## Minimum direct gaps of crystals that contain bismuth

For 16 crystals that contain bismuth, the minimum direct gaps were calculated with HSE06 in VASP 6.6.1 and are given in the table. The calculations were based on structures previously relaxed with PBE+D3(BJ). Values of the mean atomic mass derive from the formula rather than from the calculations.

```
crystal             minimum direct gap (eV)  mean atomic mass (u)
Cu2BiSbO4 (P2_1/m)                    1.517                    65
NaBiO2 (P4mm)                         2.147                    66
KBiO2 (P4mm)                          1.925                    70
CuBiP2Se6 (P-31c)                     1.580                    81
Be2BiI (P3m1)                         0.290                    88
BiSb2S3 (P3m1)                        0.159                    91
BiSbS2I2 (Pmc2_1)                     2.311                   108
Bi2SeS2 (P-3m1)                       1.362                   112
BiSI (Pnma)                           2.469                   123
Bi2Se3 (R-3m)                         0.577                   131
Bi2Se3 (Pnma)                         1.443                   131
ScBi2SbTe6 (Cm)                       1.096                   135
Bi2Te2S (R-3m)                        0.436                   141
Bi4Te3Se3 (P2/m)                      0.542                   146
BiI3 (P-31m)                          2.843                   147
BiI3 (R-3)                            3.019                   147
```

For these crystals, the mean atomic mass shows no clear dependence on the minimum direct gap. The mean minimum direct gap is 2.186 eV for the 5 crystals that contain iodine and 1.162 eV for all others in the table. The largest minimum direct gap in the table is found for BiI3 (R-3) (3.019 eV), the smallest for BiSb2S3 (0.159 eV).